### Crystals of space group P2_1/c that contain oxygen: calculated band gap, density and volume per atom

We calculated the band gap, density and volume per atom of 12 crystals of space group P2_1/c that contain oxygen using PBEsol as implemented in VASP 6.6.1, and the results are collected in the following table.

```
crystal    band gap (eV)  density (g/cm³)  volume per atom (Å³)
Rb3CuO2              1.5              4.2                 23.19
Ba2TaBiO6            0.0              8.2                 15.39
HgPdO2               0.8              9.7                 14.48
MgInPO5              2.9              4.1                 12.80
La2ScGaO6            4.3              6.5                 12.42
Zn3P2O8              3.6              4.0                 12.33
HfTaO4               0.0              9.7                 12.04
HfNbO4               0.0              7.7                 12.03
IrWO4                0.0             11.0                 11.09
HfVO4                0.0              7.4                 10.98
LuPO4                5.6              6.8                 10.91
TiWO4                0.0              7.6                 10.82
```

Of all entries, IrWO4 shows the highest density, 11.0 g/cm³, and Zn3P2O8 the lowest, 4.0 g/cm³. In general, a larger band gap goes along with a lower density in this set. Not all pairs follow the trend. For HgPdO2, the band gap is larger than for HfVO4 (0.8 eV against 0.0 eV), while the density of HgPdO2 (9.7 g/cm³) is higher than that of HfVO4 (7.4 g/cm³). A mean density of 5.0 g/cm³ is found for the 3 crystals that contain phosphorus, against 8.0 g/cm³ for the remaining crystals. Calculations with PBEsol usually underestimate band gaps relative to measurement.